### Point defects in crystals that contain boron and their distance to the site's neighbours and density of states near the Fermi level

For 13 point defects in crystals that contain boron, the table gives distance to the site's neighbours and density of states near the Fermi level. The values come from PBEsol calculations run in VASP 6.6.1.

| crystal | crystal structure | defect | mean distance to neighbours (Å) | DOS within 0.4 eV of the Fermi level (states/eV per atom) |
|---|---|---|---|---|
| MnB2 | P6/mmm | O-doped, cell of 24 atoms | 1.69 | 0.37 |
| TiB | Pnma | 25% Hf | 2.45 | 0.54 |
| MoB2 | P6/mmm | 25% Nb | 2.40 | 0.44 |
| CrB4 | Immm | 16.7% V | 2.17 | 0.17 |
| Co2B | I4/mcm | P-doped, cell of 24 atoms | 2.19 | 1.08 |
| B4PN3 | Cm | C-doped, cell of 40 atoms | 1.49 | 0.09 |
| V5SiB2 | I4/mcm | 25% Cl | 2.29 | 0.52 |
| InBSbN | P3m1 | Be-doped, cell of 36 atoms | 1.63 | 0.14 |
| Ni2B | I4/mcm | 12.5% Ga | 2.28 | 0.69 |
| B2AsN | C2/m | 12.5% O, +3% biaxial strain in the (010) plane | 1.55 | 0.11 |
| Fe2CoNi3B6 | Amm2 | Pd-doped, cell of 24 atoms | 2.20 | 0.49 |
| Cr2AlB2 | Cmmm | Cd-doped, +1% biaxial strain in the (100) plane, cell of 25 atoms | 2.34 | 0.60 |
| OsB2 | Pmmn | 12.5% C | 1.75 | 0.26 |

The density of states near the Fermi level is highest for P-doped Co2B and lowest for C-doped B4PN3, at 1.08 states/eV per atom and 0.09 states/eV per atom respectively. On the whole, distance to the site's neighbours follows density of states near the Fermi level: where the density of states near the Fermi level is higher, the distance to the site's neighbours tends to be larger.

Compare P-doped Co2B with MoB2 with 25% Nb. P-doped Co2B has the higher density of states near the Fermi level, 1.08 states/eV per atom against 0.44 states/eV per atom, and still its distance to the site's neighbours of 2.19 Å is smaller than the 2.40 Å of MoB2 with 25% Nb. For the 3 entries that contain nitrogen, the mean density of states near the Fermi level comes to 0.11 states/eV per atom, while the rest come to 0.52 states/eV per atom.